# Calculated formation energy, maximum zone-centre phonon frequency without LO shift and elastic constant C44 of crystals that contain gallium

I ran SevenNet-l3i5 calculations in SevenNet 0.13.0 for 18 crystals that contain gallium, and the table gives the resulting formation energy, maximum zone-centre phonon frequency without LO shift and elastic constant C44. Note that the mean atomic mass column comes from the chemical formula, not from the calculations.

| crystal | structure | mean atomic mass (u) | formation energy (eV/atom) | max. phonon at Γ, no LO shift (cm⁻¹) | C44 (GPa) |
|---|---|---|---|---|---|
| GaNiCuAg | F-43m | 74.96 | -0.054 | 180.74 | 51.35 |
| Ga5SbAs3P | R3m | 72.61 | -0.297 | 319.58 | 26.43 |
| GaAs | zinc blende | 72.32 | -0.349 | 213.17 | 36.39 |
| YGaTl | P-62m | 121.00 | -0.409 | 158.09 | 12.21 |
| Ga5CuSe8 | F-43m | 74.57 | -0.426 | 235.54 | 34.07 |
| GaW4Se8 | F-43m | 110.53 | -0.442 | 280.95 | 32.93 |
| Ga2CO | R3m | 41.86 | -0.504 | 647.99 | 53.00 |
| Al3GaSe6 | R-3 | 62.45 | -0.677 | 326.36 | 14.09 |
| GaCuSO | P3m1 | 45.33 | -0.699 | 376.34 | 20.93 |
| MgGaInS4 | R3m | 48.16 | -0.758 | 367.76 | 22.03 |
| YScGaN3 | P3m1 | 40.93 | -1.179 | 612.11 | 77.07 |
| Y2ScGaN4 | I4/mmm | 43.56 | -1.212 | 555.00 | 102.28 |
| Ga2Cd4O7 | P6_3/mmc | 53.93 | -1.220 | 538.30 | 15.73 |
| GaSbO4 | P3_121 | 42.58 | -1.394 | 823.06 | 14.64 |
| Sc4GaN5 | I4/mmm | 31.96 | -1.561 | 643.06 | 136.77 |
| YAl2GaO6 | R3 | 30.86 | -2.781 | 686.60 | 72.62 |
| LuAl2GaO6 | R3 | 39.47 | -2.834 | 679.65 | 79.74 |
| Sc3Al4GaO12 | R3 | 25.23 | -3.015 | 719.82 | 94.70 |

The maximum zone-centre phonon frequency without LO shift ranges from 158.09 cm⁻¹ for YGaTl to 823.06 cm⁻¹ for GaSbO4. Crystals with a higher maximum zone-centre phonon frequency without LO shift tend to have a lower mean atomic mass, although the trend is not strict. An exception is GaSbO4: its maximum zone-centre phonon frequency without LO shift (823.06 cm⁻¹) is higher than that of Sc4GaN5 (643.06 cm⁻¹), yet its mean atomic mass (42.58 u) is higher than that of Sc4GaN5 (31.96 u). Averaged over the 7 crystals that contain oxygen, the maximum zone-centre phonon frequency without LO shift is 638.82 cm⁻¹. For the rest of the table the mean is 353.85 cm⁻¹.